# Minimum direct gap and formation energy of crystals that contain yttrium from calculation

Using VASP 6.6.1, we computed the minimum direct gap and formation energy of 9 crystals that contain yttrium at the PBE level. The results are listed in the table. The mean atomic mass is determined by the composition and is therefore not an outcome of the calculations.

```
crystal      structure  minimum direct gap (eV)  mean atomic mass (u)  formation energy (eV/atom)
Y3GaIn2N6         P4mm                     0.47                  54.2                       -0.72
Sr2YSbO6          I4/m                     3.71                  48.2                       -2.69
YScO3              R3c                     4.58                  36.4                       -3.55
Y2Mg3P4          P-43m                     1.77                  41.6                       -0.79
YTi2TaO8         I-4m2                     2.70                  41.1                       -3.04
YScF6            P-3m1                     5.74                  31.0                       -3.95
YInTe3              Cc                     0.62                 117.3                       -0.76
YSc2In2N5         R-3m                     1.83                  47.8                       -0.95
YAl2Ga4InN8         Cm                     1.82                  40.5                       -0.67
```

Values of the minimum direct gap span the interval between 0.47 eV, found for Y3GaIn2N6, and 5.74 eV, found for YScF6. A higher formation energy is, for most of the crystals, accompanied by a smaller minimum direct gap. For YAl2Ga4InN8 and YInTe3 the trend is reversed: YAl2Ga4InN8 has the higher formation energy of the two (-0.67 eV/atom against -0.76 eV/atom), while its minimum direct gap is larger (1.82 eV against 0.62 eV). For the 4 crystals that contain indium, we obtain a mean minimum direct gap of 1.19 eV, while the rest average 3.70 eV.